**Crystals that contain zinc: mean nearest-neighbour distance, formation energy, bulk modulus and minimum optical phonon frequency**

Below are 13 crystals that contain zinc with their mean nearest-neighbour distance, formation energy, bulk modulus and minimum optical phonon frequency, calculated with MACE-MPA-0 using MACE 0.3.16.

| crystal | structure | mean nearest-neighbour distance (Å) | formation energy (eV/atom) | bulk modulus (GPa) | min. optical phonon at Γ (cm⁻¹) |
|---|---|---|---|---|---|
| MgZn2HgO4 | Pm | 2.0318 | -1.5264 | 101.77 | 37 |
| ZnTl2SiS4 | C2/m | 2.5053 | -0.4232 | 27.42 | 37 |
| ZnSiSbP | I2_12_12_1 | 2.4111 | -0.0869 | 65.25 | 68 |
| Zn2Co6BN | P4/mmm | 2.0191 | -0.0569 | 201.73 | 96 |
| BaSrZn2Ge2 | P-6m2 | 2.8557 | -0.5060 | 42.98 | 61 |
| Mg6Zn2BN | P4/mmm | 2.3274 | -0.0425 | 55.18 | 70 |
| ZnCo2Sn | P4/mmm | 2.5876 | 0.0439 | 149.41 | 131 |
| MgZnCd2S4 | P222_1 | 2.4427 | -0.8775 | 55.71 | 49 |
| Zn3FeNi3Ge | P4mm | 2.5197 | -0.0959 | 122.48 | 88 |
| CaZnO2 | Cm | 2.0544 | -2.2334 | 92.57 | 84 |
| Zn2Al3In | Fmm2 | 2.6783 | 0.1080 | 57.90 | 57 |
| Mg2ZnCuO4 | P4/mmm | 2.1237 | -1.9307 | 165.69 | 138 |
| Li2ZnSi3 | P3m1 | 2.5078 | -0.1060 | 69.45 | 124 |

As a rule, a higher bulk modulus comes with a higher minimum optical phonon frequency here, with some exceptions. Compare MgZn2HgO4 and Mg6Zn2BN. The bulk modulus is 101.77 GPa for MgZn2HgO4 and 55.18 GPa for Mg6Zn2BN, so MgZn2HgO4 has the higher bulk modulus. Still, its minimum optical phonon frequency of 37 cm⁻¹ is lower than the 70 cm⁻¹ of Mg6Zn2BN.